Table of band gap, elastic constant C44 and mean nearest-neighbour distance, crystals of space group R3m

For 10 crystals of space group R3m, band gap, elastic constant C44 and mean nearest-neighbour distance were calculated with PBEsol, using VASP. The results are tabulated below.

| crystal | band gap (eV) | C44 (GPa) | mean nearest-neighbour distance (Å) |
|---|---|---|---|
| Al4GaSb3P2 | 0.2 | 29.43 | 2.497 |
| AlB4Sb4N | 0.0 | 55.22 | 2.089 |
| ZrTiC | 0.0 | 60.48 | 2.168 |
| Al3GaSb2As2 | 0.0 | 29.08 | 2.518 |
| Y2AlInN4 | 0.9 | 93.60 | 2.282 |
| AlGa2InSb4 | 0.0 | 23.95 | 2.672 |
| AlBBiAs | 0.3 | 36.27 | 2.249 |
| MgSnN2 | 0.0 | 43.93 | 2.047 |
| Mg3Al2O6 | 3.6 | 52.26 | 1.920 |
| TlNO3 | 3.0 | 4.06 | 1.595 |

Sorting by mean nearest-neighbour distance gives no recognisable pattern in elastic constant C44. The mean nearest-neighbour distance of Y2AlInN4 and AlBBiAs is almost equal, 2.282 Å and 2.249 Å. Their elastic constant C44 differs clearly: 93.60 GPa against 36.27 GPa. Calculations like these say nothing about synthesis. Some of the crystals listed exist only on paper.